The band gap and maximum zone-centre phonon frequency without LO shift given here for 12 crystals of space group Pm are calculated values (PBEsol, VASP 6.6.1).

```
crystal	band gap (eV)	max. phonon at Γ, no LO shift (cm⁻¹)
MgScGaSnN4	1.22	674.59
Zn4Te3Se	0.80	209.68
Ti2NiPdSi4	0.00	463.62
GaAl3N4	3.45	727.04
ZnSnO2	0.69	492.53
GeSn5N8	0.27	806.82
Si7Ge	0.20	496.97
CrCuSO	0.51	556.75
Mg2ZnCdSe4	1.33	305.76
In3BN4	0.19	1008.79
BiSbTe2S	0.20	228.07
Ga2Sb2AsP3	0.00	360.56
```

- With 1008.79 cm⁻¹, the maximum zone-centre phonon frequency without LO shift of In3BN4 is the highest in the set. With 209.68 cm⁻¹, that of Zn4Te3Se is the lowest.
- The maximum zone-centre phonon frequency without LO shift and the band gap show no systematic relation here.
- The 4 crystals that contain nitrogen have a mean maximum zone-centre phonon frequency without LO shift of 804.31 cm⁻¹, compared with 389.24 cm⁻¹ for the others.